## Change in volume per atom and density of states near the Fermi level of point defects in crystals that contain niobium

The following table collects the change in volume per atom and density of states near the Fermi level for 13 point defects in crystals that contain niobium. Every entry comes from a calculation with PBE in VASP.

| crystal | crystal structure | defect | change in volume (%) | DOS within 0.4 eV of the Fermi level (states/eV per atom) |
|---|---|---|---|---|
| HfTaNbC3 | P3m1 | Lu-doped, cell of 24 atoms | 1.0 | 0.277 |
| TaNbAl6 | P4/mmm | 16.7% Zn | 0.1 | 0.302 |
| TaNbC2 | P4/mmm | Pb-doped, cell of 32 atoms | 2.8 | 0.351 |
| Ta2NbC3 | Immm | 10% Mn | -0.9 | 0.368 |
| Hf2TiNbN4 | P2/m | Bi-doped, cell of 32 atoms | 2.9 | 0.391 |
| Nb2AlC | P6_3/mmc | 25% Ga | 0.1 | 0.393 |
| Nb2CN | P3m1 | 16.7% Ta | 0.0 | 0.398 |
| TaNb2CN2 | Immm | 10% Hf | 0.7 | 0.398 |
| ZrNb3Si2C6 | P3m1 | 16.7% N | -1.7 | 0.429 |
| NbC | rock salt | 25% Sn | 5.4 | 0.440 |
| TaNbCN | P3m1 | 11.1% F, −2.4% biaxial strain in the (0001) plane | 0.8 | 0.507 |
| Ta7Nb | Im-3m | Ti-doped, cell of 32 atoms | -0.2 | 1.353 |
| NbCo2 | I4_1/amd | 6.25% Mn, −1% biaxial strain in the (001) plane | 0.4 | 1.513 |

- Reading down the density of states near the Fermi level column, NbCo2 with 6.25% Mn has the highest value at 1.513 states/eV per atom, and Lu-doped HfTaNbC3 has the lowest at 0.277 states/eV per atom.
- Comparing change in volume per atom with density of states near the Fermi level, we find no clear relation between the two in this table.
- The 9 crystals that contain carbon have a mean density of states near the Fermi level of 0.396 states/eV per atom. For the others, the mean is 0.890 states/eV per atom.